Calculated here with SevenNet-l3i5 in SevenNet: maximum zone-centre phonon frequency without LO shift, Poisson's ratio and transverse speed of sound of 14 crystals that contain germanium, one row per crystal. For reference, the mean atomic mass is read off the formula rather than calculated.

```
crystal               max. phonon at Γ, no LO shift (cm⁻¹)  Poisson's ratio  mean atomic mass (u)  transverse speed of sound (km/s)
Hf3Co2Ge3 (Cmcm)                                       280             0.37                   109                               2.0
LaRu3SiGe (P6_3/mmc)                                   404             0.37                    90                               2.5
HfSiGe2O8 (P2)                                         792             0.32                    40                               3.6
Ir8Si7Ge (R3)                                          379             0.43                   113                               1.6
HfGeS4 (I4_1/a)                                        361             0.35                    63                               2.4
CoPt3Ge4 (Pm)                                          244             0.40                   117                               1.5
SiGe2PbO8 (P2)                                         776             0.33                    42                               3.1
Ba2GePbO6 (P4/mmm)                                     608             0.23                    65                               3.2
Si7GeC8 (P3m1)                                         907             0.25                    23                               5.9
Si3Ge7 (R3m)                                           417             0.29                    59                               2.8
HfGeSn2O8 (Pm)                                         754             0.37                    51                               2.6
TiVGe4 (F222)                                          329             0.30                    65                               2.7
VAlGe (Fdd2)                                           350             0.33                    50                               3.1
VGaGe (Fdd2)                                           302             0.34                    64                               2.8
```

Of all entries, Ir8Si7Ge comes out with the highest Poisson's ratio (0.43) and Ba2GePbO6 with the lowest Poisson's ratio (0.23). Sorting by transverse speed of sound roughly reverses the order by Poisson's ratio, with a higher transverse speed of sound usually meaning a lower Poisson's ratio. Not every pair follows the tendency. The transverse speed of sound of SiGe2PbO8 is higher than that of TiVGe4 (3.1 km/s versus 2.7 km/s), while its Poisson's ratio of 0.33 is higher than the 0.30 of TiVGe4. One more exception: HfSiGe2O8 has a higher transverse speed of sound than Si3Ge7 (3.6 km/s against 2.8 km/s), and yet its Poisson's ratio of 0.32 is higher than Si3Ge7's 0.29.